The values in the table are not measured but calculated: minimum optical phonon frequency, elastic constant C13, elastic constant C12 and elastic constant C33 for 9 crystals of three elements, obtained with LDA in VASP.

```
crystal          min. optical phonon at Γ (cm⁻¹)  C13 (GPa)  C12 (GPa)  C33 (GPa)
In3AsP2 (P3m1)                              43.8      38.72      46.01      124.7
TiSiC2 (P-4m2)                             137.8     149.92      62.68      317.1
TiSi3C4 (P3m1)                             122.1     100.30     116.00      416.5
YAl3O6 (R3)                                166.8     108.89     169.66      330.0
SrCdO2 (R-3m)                              106.0      90.09     106.73      181.3
ScIn3O6 (R3)                               137.1     129.34     166.52      231.8
Al2InP3 (I-4m2)                             86.2      64.60      38.22      117.2
NaYSe2 (R-3m)                              129.2      26.07      26.57       63.2
MoSiGe (I4mm)                              203.5      99.11     127.92      437.5
```

On the whole, a higher elastic constant C33 goes with a higher minimum optical phonon frequency in this table. Not every pair follows this. Although In3AsP2 has a higher elastic constant C33 than NaYSe2 (124.7 GPa against 63.2 GPa), its minimum optical phonon frequency is lower (43.8 cm⁻¹ against 129.2 cm⁻¹). If we separate the 3 crystals that contain indium from the rest, the mean minimum optical phonon frequency is 89.0 cm⁻¹ for the first group and 144.2 cm⁻¹ for the second. Looking down the minimum optical phonon frequency column, the largest value belongs to MoSiGe (203.5 cm⁻¹) and the smallest to In3AsP2 (43.8 cm⁻¹).